For 10 crystals that contain phosphorus, the mean nearest-neighbour distance, maximum zone-centre phonon frequency without LO shift, formation energy and minimum direct gap given below were obtained from PBE calculations performed in VASP.

```
crystal     structure  mean nearest-neighbour distance (Å)  max. phonon at Γ, no LO shift (cm⁻¹)  formation energy (eV/atom)  minimum direct gap (eV)
La2CdP2Te       P-6m2                                2.736                                 354.3                       -1.02                      1.5
ScAlP2           P3m1                                2.430                                 380.2                       -0.74                      1.8
Al3P2N          I-4m2                                2.178                                 526.3                       -0.66                      0.8
SrIn2SbP       P6_3mc                                2.863                                 231.1                       -0.51                      0.4
Al6SbAs3P2         Cm                                2.443                                 396.6                       -0.46                      1.3
Ga5AsP4         I-4m2                                2.398                                 367.3                       -0.40                      1.2
Al3SbAsP         Imm2                                2.489                                 393.1                       -0.38                      1.1
B5P3N2           Imm2                                1.720                                 951.2                       -0.35                      0.7
AlBP2            P3m1                                2.093                                 684.9                       -0.22                      1.2
B4Sb3P          P-43m                                2.123                                 653.2                        0.27                      0.9
```

The lowest maximum zone-centre phonon frequency without LO shift in the table is that of SrIn2SbP (231.1 cm⁻¹), and the highest maximum zone-centre phonon frequency without LO shift is that of B5P3N2 (951.2 cm⁻¹). A larger mean nearest-neighbour distance generally goes with a lower maximum zone-centre phonon frequency without LO shift in this set. Comparing Al6SbAs3P2 with Ga5AsP4 gives a counterexample. The mean nearest-neighbour distance of Al6SbAs3P2 (2.443 Å) exceeds that of Ga5AsP4 (2.398 Å), while the maximum zone-centre phonon frequency without LO shift of Al6SbAs3P2 (396.6 cm⁻¹) is higher than that of Ga5AsP4 (367.3 cm⁻¹). The 3 crystals that contain boron have a mean maximum zone-centre phonon frequency without LO shift of 763.1 cm⁻¹, the others one of 378.4 cm⁻¹.

Whether each of these crystals can actually be made is not shown by such calculations. Some are known only on paper.